This table covers densities of states near the Fermi level for 12 crystals that contain nickel. The numbers come from calculations. They were run in FLEUR with WC. The structures came from an earlier relaxation. That relaxation used r2SCAN. The mean atomic mass is not a calculated result. It follows from the formula.

```
crystal	structure	DOS within 0.2 eV of the Fermi level (states/eV per atom)	mean atomic mass (u)
Co2NiSi6	I4/mmm	0.244	38.34
NiPd2IrSi4	Pm	0.247	72.01
HfNiGe	P6_3mc	0.247	103.27
Ni2SiGe	P2_1/m	0.281	54.53
TiNiSi4	R-3m	0.357	36.48
In4NiCu	P4/mmm	0.361	96.92
In4NiAu	P4/mmm	0.379	119.16
HfAlNi	P-62m	0.415	88.06
HfCoNiSi2	I-4m2	0.755	70.46
Co7Ni	Pmm2	0.846	58.90
NiRu	R-3m	1.353	79.88
YbNi2Ge2	I4/mmm	1.515	87.14
```

Among these crystals, YbNi2Ge2 has the highest density of states near the Fermi level. Co2NiSi6 has the lowest one. In this set, the mean atomic mass does not follow the density of states near the Fermi level in any clear way. The density of states near the Fermi level of TiNiSi4 is 0.357 states/eV per atom. The density of states near the Fermi level of In4NiCu is 0.361 states/eV per atom, nearly the same. The mean atomic mass is 36.48 u for TiNiSi4 and 96.92 u for In4NiCu.